### Crystals of space group Cm: effective hole mass and band gap

This table gives effective hole mass and band gap for 11 crystals of space group Cm. Calculations done in VASP at the SCAN level. Before these runs, all structures were relaxed with PBE.

```
crystal	hole mass (mₑ)	band gap (eV)
Al2GaInO6	4.94	2.463
Sc2GaInO6	3.18	3.336
ScAlGaInO6	1.92	3.056
YAl2In3N6	1.30	1.150
ScAl3In2N6	1.18	2.033
ScAl2GaIn2N6	0.95	1.771
Sc3Al3In2N8	0.51	2.269
ScGa3In2N6	0.50	1.260
YAl3PN3	0.42	1.631
ZnCdSeS	0.36	1.399
In4AsP3	0.09	0.444
```

Where the band gap is larger, the effective hole mass is mostly larger as well. Not all pairs follow. For Sc3Al3In2N8, band gap is 2.269 eV and effective hole mass is 0.51 mₑ. For YAl2In3N6, band gap is 1.150 eV and effective hole mass is 1.30 mₑ. So the larger band gap comes with the smaller effective hole mass here.

Largest value of band gap is for Sc2GaInO6 (3.336 eV). Smallest is for In4AsP3 (0.444 eV). Average band gap: 2.952 eV over the 3 crystals that contain oxygen, 1.495 eV over all others.